Below you will find 9 point defects in crystals that contain tungsten. Their density of states near the Fermi level and distance to the site's neighbours were calculated with r2SCAN, and VASP was the program used.

<table>
<tr><th>crystal</th><th>crystal structure</th><th>defect</th><th>DOS within 0.4 eV of the Fermi level (states/eV per atom)</th><th>mean distance to neighbours (Å)</th></tr>
<tr><td>ZrW2</td><td>cubic Laves</td><td>12.5% Sc</td><td>0.493</td><td>3.1984</td></tr>
<tr><td>AlWMo2</td><td>Heusler</td><td>25% Hg</td><td>0.741</td><td>2.8016</td></tr>
<tr><td>WMo2</td><td>CdI2 type</td><td>25% Zr</td><td>0.492</td><td>2.7938</td></tr>
<tr><td>Ta2WMoP4</td><td>Cm</td><td>25% As</td><td>0.409</td><td>2.5472</td></tr>
<tr><td>WP</td><td>WC type</td><td>25% S</td><td>0.353</td><td>2.4583</td></tr>
<tr><td>HfWCN</td><td>P3m1</td><td>Zr-doped, cell of 36 atoms</td><td>0.372</td><td>2.3362</td></tr>
<tr><td>TaWCN</td><td>Pmm2</td><td>25% Nb</td><td>0.092</td><td>2.2439</td></tr>
<tr><td>WSiC2</td><td>P3m1</td><td>25% In</td><td>0.275</td><td>2.1905</td></tr>
<tr><td>WB2</td><td>P6_3/mmc</td><td>12.5% C</td><td>0.392</td><td>1.6910</td></tr>
</table>

The highest density of states near the Fermi level belongs to AlWMo2 with 25% Hg, at 0.741 states/eV per atom. At the other end sits TaWCN with 25% Nb, whose density of states near the Fermi level of 0.092 states/eV per atom is the lowest in the table. Next, compare density of states near the Fermi level and distance to the site's neighbours. In this table, a higher density of states near the Fermi level usually goes along with a larger distance to the site's neighbours. Exceptions do occur, such as WB2 with 12.5% C compared with WP with 25% S. With 0.392 states/eV per atom against 0.353 states/eV per atom, WB2 with 12.5% C has the higher density of states near the Fermi level, but its distance to the site's neighbours (1.6910 Å) is smaller than that of WP with 25% S (2.4583 Å). If we average separately, the 3 crystals that contain carbon reach a mean density of states near the Fermi level of 0.246 states/eV per atom, and the rest reach 0.480 states/eV per atom.